Calculated volume per atom, Poisson's ratio and Debye temperature for crystals that contain copper

The values of volume per atom, Poisson's ratio and Debye temperature shown here for 10 crystals that contain copper were obtained from calculations with SevenNet-0, run in SevenNet. Not every crystal in this set has necessarily been made, and some exist only on paper. Calculations of this kind cannot settle whether they can be.

```
crystal,structure,volume per atom (Å³),Poisson's ratio,elastic Debye temperature (K)
CuAuSn2,Imm2,21.57,0.431,127.8
MnCu4HgGe2Te8,Amm2,28.91,0.394,150.9
CoCuAuSn,Pmmm,15.63,0.432,164.4
Cu2AgSn,Amm2,16.18,0.415,186.2
Cu5PdSn2,Pm,14.81,0.421,201.4
CuAsTe2,R-3m,23.44,0.351,207.7
Al2CuPt,Cm,14.32,0.405,242.9
Zn2CuO3,P3m1,12.18,0.397,332.4
Sr2CuAsO6,Fm-3m,11.78,0.310,437.7
ScAlCu2O4,P-3m1,11.60,0.340,481.1
```

The volume per atom ranges from 11.60 Å³ for ScAlCu2O4 to 28.91 Å³ for MnCu4HgGe2Te8. In most pairs of crystals, the one with the higher Debye temperature has the smaller volume per atom. A departure from this pattern is seen for CuAsTe2 and CoCuAuSn. Their Debye temperatures are 207.7 K and 164.4 K, so CuAsTe2 has the higher Debye temperature, but the volumes per atom are 23.44 Å³ and 15.63 Å³, so the volume per atom of CuAsTe2 is larger.